**Defect formation energy and outward shift of the neighbours computed for phosphorus vacancies in crystals that contain phosphorus**

The table lists the defect formation energy and outward shift of the neighbours of 8 phosphorus vacancies in crystals that contain phosphorus, calculated with SevenNet-0+D3(BJ) in SevenNet 0.13.0.

```
crystal      crystal structure                                                                                              defect  defect formation energy (eV)  mean outward shift of neighbours (Å)
Li2TaPO6                    R3                                                                         P vacancy, cell of 39 atoms                         13.70                                 0.193
AlGaInP3                    Cm  P vacancy (next to 1 Al, 2 Ga and 1 In), +1.6% biaxial strain in the (100) plane, cell of 35 atoms                          2.69                                -0.245
Al2GaP3                   P3m1                                                 P vacancy (next to 1 Al and 3 Ga), cell of 23 atoms                          2.96                                -0.299
Al2GaIn2P5                  Pm                                                          P vacancy (site 8 of 10), cell of 39 atoms                          2.47                                -0.299
AlGaIn2AsP3               Amm2                                           P vacancy (next to 1 Al, 1 Ga and 2 In), cell of 31 atoms                          2.31                                -0.334
Al2SbP                     R3m                                                                         P vacancy, cell of 27 atoms                          2.55                                -0.401
GaInAsP                    R3m                                                                         P vacancy, cell of 27 atoms                          1.55                                -0.444
In2AsP                    P3m1                                                                         P vacancy, cell of 35 atoms                          1.55                                -0.455
```

There is a tendency for the defect formation energy to be higher when the outward shift of the neighbours is larger. The P vacancy in AlGaInP3 and the P vacancy in Al2GaP3 go against this tendency. The P vacancy in AlGaInP3 has the larger outward shift of the neighbours (-0.245 Å against -0.299 Å), yet its defect formation energy is lower: 2.69 eV against 2.96 eV. The P vacancy in Li2TaPO6 has the largest outward shift of the neighbours in the table, 0.193 Å, and the P vacancy in In2AsP has the smallest outward shift of the neighbours, -0.455 Å. Only neutral defects are considered. Their energies assume that atoms are exchanged with the pure elements.